**Calculated band gap and lattice parameter c for crystals of space group R3m that contain fluorine**

Below are the band gap and lattice parameter c of 6 crystals of space group R3m that contain fluorine. Each value was computed with optB88-vdW in SIESTA 5.4.2.

| crystal | band gap (eV) | c (Å) |
|---|---|---|
| LiInH2F2 | 2.1 | 15.3498 |
| LiLuH2F2 | 3.8 | 17.8395 |
| LiLaH2F2 | 2.6 | 17.6624 |
| LiYH2F2 | 3.5 | 18.0403 |
| LiScH2F2 | 3.0 | 17.2824 |
| NbSbF | 0.0 | 21.3372 |

Here the band gap and the lattice parameter c do not vary together in any recognizable way. The series LiScH2F2 3.0 eV, LiYH2F2 3.5 eV, LiLaH2F2 2.6 eV, in which only one element changes down a group of the periodic table, shows no steady trend in band gap.